# Comparing volume per atom and density across elemental crystals

Below are 7 elemental crystals. Their volume per atom and density come from calculations with r2SCAN+SOC in the unnamed code.

```
crystal  structure  volume per atom (Å³)  density (g/cm³)
Ba           Pm-3m                60.131            3.792
Ge        P6_3/mmc                22.833            5.282
Ge         diamond                22.831            5.283
In             bcc                26.686            7.145
Sn             bcc                27.205            7.246
In          I4/mmm                26.144            7.293
Pb             bcc                31.035           11.086
```

Looking at the density and the volume per atom together, we find no clear relation between them. I used a simple rule for density. It is the mean atomic mass over the volume per atom. With u and Å³, a factor of 1.6605 converts it to g/cm³. Of all the crystals, Pb has the highest density (11.086 g/cm³). Ba has the lowest density (3.792 g/cm³).